### Results for crystals of two elements: net spin moment per atom, degree of spin polarisation near the Fermi level and Fermi velocity

For 7 crystals of two elements, we calculated net spin moment per atom, degree of spin polarisation near the Fermi level and Fermi velocity with optB88-vdW as implemented in SIESTA, and the results are collected below. The geometries come from an earlier relaxation with PBE. The mean atomic mass simply comes from the formula and is not an output of the calculations.

<table>
<tr><th>crystal</th><th>net moment per atom (μB)</th><th>mean atomic mass (u)</th><th>degree of spin polarisation (%)</th><th>mean Fermi velocity (×10⁵ m/s)</th></tr>
<tr><td>CoCu (P4/nmm)</td><td>0.76</td><td>61</td><td>63.0</td><td>3.4</td></tr>
<tr><td>FeNi3 (Cu3Au type)</td><td>1.19</td><td>58</td><td>60.0</td><td>3.2</td></tr>
<tr><td>FeIr3 (Cu3Au type)</td><td>0.76</td><td>158</td><td>32.1</td><td>3.2</td></tr>
<tr><td>FePt3 (Cu3Au type)</td><td>1.05</td><td>160</td><td>34.8</td><td>3.1</td></tr>
<tr><td>FePd3 (Cu3Au type)</td><td>1.04</td><td>94</td><td>47.7</td><td>3.1</td></tr>
<tr><td>FeRh (CsCl type)</td><td>2.11</td><td>79</td><td>79.9</td><td>2.9</td></tr>
<tr><td>Li3Fe (Cu3Au type)</td><td>0.60</td><td>19</td><td>72.3</td><td>1.8</td></tr>
</table>

In this table, the net spin moment per atom and the mean atomic mass show no clear relation to each other. At one end of the net spin moment per atom range we find FeRh with 2.11 μB, and at the other end Li3Fe with 0.60 μB. In the series FeNi3 1.19 μB, FePd3 1.04 μB, FePt3 1.05 μB, only one element changes, moving down its group, but the net spin moment per atom does not change in one direction throughout.